**Calculated substitution energy and distance to the site's neighbours for gallium-doped crystals that contain titanium**

The table lists the substitution energy and distance to the site's neighbours of 9 gallium-doped crystals that contain titanium, calculated with HSE06 in the unnamed plane-wave code.

| crystal | crystal structure | defect | substitution energy (eV) | mean distance to neighbours (Å) |
|---|---|---|---|---|
| TiAlCu2 | Heusler | Ga-doped, cell of 32 atoms | 0.18 | 2.6099 |
| Ti3In | P6_3/mmc | Ga-doped, cell of 24 atoms | −0.65 | 2.8678 |
| TiTaAl2 | P4/mmm | Ga-doped, cell of 32 atoms | −0.01 | 2.8401 |
| Ti2InN | P6_3/mmc | Ga-doped, cell of 32 atoms | −0.44 | 2.9744 |
| Ti10Si3Ge3 | P-62m | Ga-doped, cell of 32 atoms | 0.92 | 2.7535 |
| Ti | hcp | Ga-doped, cell of 36 atoms | −1.01 | 2.8650 |
| Ti3AlC | Pm-3m | Ga-doped, cell of 40 atoms | −0.17 | 2.9215 |
| Ti3Pb2O8 | C2/m | Ga-doped, cell of 26 atoms | 0.09 | 1.8430 |
| Ti4Co7Ge6 | Im-3m | Ga-doped, cell of 34 atoms | −0.03 | 2.4058 |

Crystals with a higher substitution energy tend to have a smaller distance to the site's neighbours, though not in every case. Ga-doped Ti2InN has a higher substitution energy than Ga-doped Ti (−0.44 eV against −1.01 eV). Its distance to the site's neighbours, at 2.9744 Å, is nevertheless larger than the 2.8650 Å of Ga-doped Ti. Ga-doped Ti10Si3Ge3 has the highest substitution energy in the table (0.92 eV). The lowest belongs to Ga-doped Ti (−1.01 eV).

The defects are neutral, and their energies are for atoms exchanged with the pure elements.